Table of density of states near the Fermi level and distance to the site's neighbours for point defects in crystals that contain tantalum

The following table contains calculated values: the density of states near the Fermi level and distance to the site's neighbours of 11 point defects in crystals that contain tantalum, obtained with PBE in the unnamed code.

| crystal | crystal structure | defect | DOS within 0.4 eV of the Fermi level (states/eV per atom) | mean distance to neighbours (Å) |
|---|---|---|---|---|
| TaNi3 | Pmmn | Hf-doped, cell of 32 atoms | 0.635 | 2.648 |
| Ti2TaVSi4 | Pmm2 | Nb-doped, cell of 32 atoms | 0.568 | 2.820 |
| TaCrMoC3 | P3m1 | B-doped, +1% biaxial strain in the (0001) plane, cell of 24 atoms | 0.541 | 2.232 |
| TaWSe4 | – | 12.5% Sb, sheet | 0.403 | 2.741 |
| Ti3Ta3Si2C4 | P3m1 | V-doped, cell of 48 atoms | 0.372 | 2.188 |
| HfTa3C4 | Pm-3m | P-doped, cell of 32 atoms | 0.316 | 2.428 |
| Hf2Ta3Nb3C8 | Cm | 6.25% O | 0.297 | 2.358 |
| TaSi3Ge2C2 | Pm | 12.5% B | 0.294 | 1.982 |
| Ta3AlC2 | P6_3/mmc | B-doped, cell of 48 atoms | 0.230 | 2.223 |
| Zr3Ta2C5 | R-3m | Na-doped, cell of 30 atoms | 0.212 | 2.420 |
| TaSi5C6 | P3m1 | N-doped, cell of 48 atoms | 0.205 | 1.945 |

- Of the crystals listed, Nb-doped Ti2TaVSi4 has the largest distance to the site's neighbours, 2.820 Å, and N-doped TaSi5C6 the smallest, 1.945 Å.
- A tendency can be seen in the table: a larger distance to the site's neighbours mostly comes with a higher density of states near the Fermi level.
- An exception is Na-doped Zr3Ta2C5. Its distance to the site's neighbours of 2.420 Å exceeds the 2.188 Å of V-doped Ti3Ta3Si2C4, but its density of states near the Fermi level, 0.212 states/eV per atom, is lower than that of V-doped Ti3Ta3Si2C4, 0.372 states/eV per atom.
- A mean distance to the site's neighbours of 2.222 Å is found for the 8 crystals that contain carbon, compared with 2.736 Å for the rest.
- B-doped TaCrMoC3 and B-doped Ta3AlC2 have nearly the same distance to the site's neighbours (2.232 Å and 2.223 Å) but clearly different densities of states near the Fermi level: 0.541 states/eV per atom and 0.230 states/eV per atom.